Calculated elastic constant C44, electronic permittivity and Poisson's ratio of crystals of space group P3m1

Listed below are the elastic constant C44, electronic permittivity and Poisson's ratio of 12 crystals of space group P3m1. None of the values is taken from experiment: each was calculated with PBEsol, with VASP used for the runs.

```
crystal	C44 (GPa)	electronic relative permittivity	Poisson's ratio
LiAlS2	12	4.55	0.32
ScGa2InO6	75	4.66	0.36
Mg3CdSeS3	15	4.75	0.36
ScAl5N6	66	5.09	0.30
Ca2AsCl	4	5.18	0.37
ScAl2GaN4	51	5.63	0.32
Zn3BeS4	32	5.83	0.30
MgZn2Cd3S6	17	5.83	0.36
NaLi5P2	22	6.92	0.20
YAgS2	9	7.45	0.38
YAlInN3	92	8.36	0.29
YAgSe2	8	8.62	0.39
```

At one end of the range lies YAgSe2, whose electronic permittivity of 8.62 is the highest in the table. At the other end lies LiAlS2, with 4.55. No clear relation between the electronic permittivity and the elastic constant C44 can be seen in this table. Although the electronic permittivity is almost equal for ScGa2InO6 (4.66) and Mg3CdSeS3 (4.75), a clear difference in elastic constant C44 is found, 75 GPa compared with 15 GPa. For the 3 crystals that contain yttrium, the electronic permittivity averages 8.14. The remaining crystals average 5.38.